Calculations with PBE in GPAW 26.7.0 yielded the maximum gap near the Fermi level and defect formation energy of 16 point defects in crystals that contain aluminium, which are listed below.

| crystal | crystal structure | defect | max. gap near the Fermi level (eV) | defect formation energy (eV) |
|---|---|---|---|---|
| MgAl2O4 | spinel | Mg vacancy, cell of 27 atoms | 4.4 | 8.554 |
| InAlN2 | R3m | In interstitial, cell of 29 atoms | 0.9 | 6.812 |
| ZnAl2O4 | spinel | O vacancy, cell of 27 atoms | 2.4 | 5.575 |
| Al2InN3 | Cm | In vacancy (site 1 of 2), cell of 35 atoms | 1.1 | 5.540 |
| Al4C3 | R-3m | Al vacancy (1-fold site), cell of 27 atoms | 1.7 | 4.221 |
| MgAlInO4 | R3m | In-on-Al antisite, cell of 28 atoms | 2.4 | 4.064 |
| AlAs | wurtzite | As interstitial, cell of 37 atoms | 0.7 | 3.810 |
| AlInCu2O4 | Pnnm | In-on-Al antisite, cell of 32 atoms | 0.9 | 3.772 |
| GaAlAs2 | Pmc2_1 | Al vacancy, cell of 31 atoms | 0.7 | 3.732 |
| ScAlIn2O6 | Cm | In interstitial, cell of 31 atoms | 0.7 | 3.429 |
| Al2SbAs | P-4m2 | Al vacancy (next to 4 As), cell of 31 atoms | 0.9 | 3.407 |
| ScAlGa4As6 | Cm | As vacancy (site 4 of 6), cell of 35 atoms | 0.3 | 2.363 |
| Al3In3As5P | P3m1 | As-on-In antisite (site 3 of 3), cell of 36 atoms | 0.5 | 1.339 |
| AlInSbAs | Pmm2 | As-on-In antisite, cell of 32 atoms | 0.2 | 1.241 |
| Al2In3P5 | Imm2 | In-on-Al antisite, cell of 30 atoms | 1.2 | 0.741 |
| AlFeBi2O6 | R3 | F interstitial, cell of 31 atoms | 0.5 | 0.321 |

For most of the crystals, a larger maximum gap near the Fermi level goes together with a higher defect formation energy. One departure from the trend involves the In-on-Al antisite in Al2In3P5 and the As interstitial in AlAs: the In-on-Al antisite in Al2In3P5 has the larger maximum gap near the Fermi level of the two (1.2 eV versus 0.7 eV) but the lower defect formation energy (0.741 eV versus 3.810 eV). The trend is also broken by the In-on-Al antisite in MgAlInO4 relative to the In interstitial in InAlN2: despite a larger maximum gap near the Fermi level (2.4 eV versus 0.9 eV), the In-on-Al antisite in MgAlInO4 shows a defect formation energy of 4.064 eV, which is lower than the 6.812 eV of the In interstitial in InAlN2.

Only neutral defects are treated, and their energies are referenced to the pure elements, with which atoms are exchanged.